Table of maximum atomic spin moment, density of states near the Fermi level, density and mean nearest-neighbour distance for crystals of three elements

VASP 6.6.1 was used with PBEsol for all entries. The table holds maximum atomic spin moment, density of states near the Fermi level, density and mean nearest-neighbour distance. It covers 9 crystals of three elements.

| crystal | structure | max. spin moment of an atom (μB) | DOS within 0.2 eV of the Fermi level (states/eV per atom) | density (g/cm³) | mean nearest-neighbour distance (Å) |
|---|---|---|---|---|---|
| NdBC | I4mm | 2.77 | 2.3 | 6.00 | 1.7612 |
| VFeN2 | P-4m2 | 0.32 | 0.8 | 5.66 | 1.8499 |
| ZrCrN2 | P-3m1 | 2.22 | 0.4 | 6.83 | 2.1433 |
| Co2NiPt | C2/m | 1.75 | 1.1 | 13.14 | 2.4834 |
| TiGaFe2 | Heusler | 0.56 | 0.9 | 8.01 | 2.4901 |
| NiAg2Ru | Heusler | 1.55 | 0.7 | 10.71 | 2.6638 |
| VPtTe4 | P2/m | 1.56 | 0.6 | 8.41 | 2.6845 |
| Fe2Pd3Pt3 | P4mm | 3.22 | 1.1 | 14.90 | 2.7076 |
| TmInAg2 | Heusler | 1.36 | 2.6 | 10.14 | 2.9835 |

Fe2Pd3Pt3 has the highest density in the table, at 14.90 g/cm³. VFeN2 has the lowest, at 5.66 g/cm³. There is a trend here. Where the density is higher, the mean nearest-neighbour distance is mostly larger as well.

An exception is Co2NiPt compared with VPtTe4. Its density is higher: 13.14 g/cm³ versus 8.41 g/cm³. Its mean nearest-neighbour distance is smaller: 2.4834 Å versus 2.6845 Å. Group the crystals by whether they contain platinum. The 3 that do average 12.15 g/cm³ in density. The others average 7.89 g/cm³.